Fermi velocity, density of states near the Fermi level and volume per atom of crystals of two elements

This table contains 11 crystals of two elements. Their Fermi velocity, density of states near the Fermi level and volume per atom were not taken from experiment but calculated with HSE06 in the unnamed plane-wave code.

| crystal | mean Fermi velocity (×10⁵ m/s) | DOS within 0.2 eV of the Fermi level (states/eV per atom) | volume per atom (Å³) |
|---|---|---|---|
| HfB (Cmcm) | 6.6 | 0.3 | 12.9 |
| TiMo3 (Fm-3m) | 6.4 | 0.7 | 15.3 |
| CdPt (P4/mmm) | 12.1 | 0.2 | 17.1 |
| AgPt (P4/nmm) | 7.9 | 0.4 | 16.2 |
| Cd2Si (antifluorite) | 9.4 | 0.2 | 22.3 |
| YTe (WC type) | 3.2 | 1.2 | 29.3 |
| PtRh2 (Immm) | 5.0 | 1.1 | 14.0 |
| TiW (Cmmm) | 4.8 | 1.0 | 16.0 |
| IrW (Cmmm) | 4.8 | 0.5 | 14.9 |
| LuTe (WC type) | 4.5 | 0.8 | 27.8 |
| AsTe2 (CdI2 type) | 9.6 | 0.6 | 27.3 |

- The Fermi velocity and the density of states near the Fermi level largely run in opposite directions: the higher the density of states near the Fermi level, the lower the Fermi velocity in most cases.
- One deviation is found for AsTe2 and HfB. The density of states near the Fermi level is 0.6 states/eV per atom for AsTe2 and 0.3 states/eV per atom for HfB, while the Fermi velocity is 9.6 ×10⁵ m/s and 6.6 ×10⁵ m/s, so the Fermi velocity of AsTe2 is higher despite its higher density of states near the Fermi level.
- At the upper end of the range of Fermi velocity lies CdPt with 12.1 ×10⁵ m/s. At the lower end lies YTe with 3.2 ×10⁵ m/s.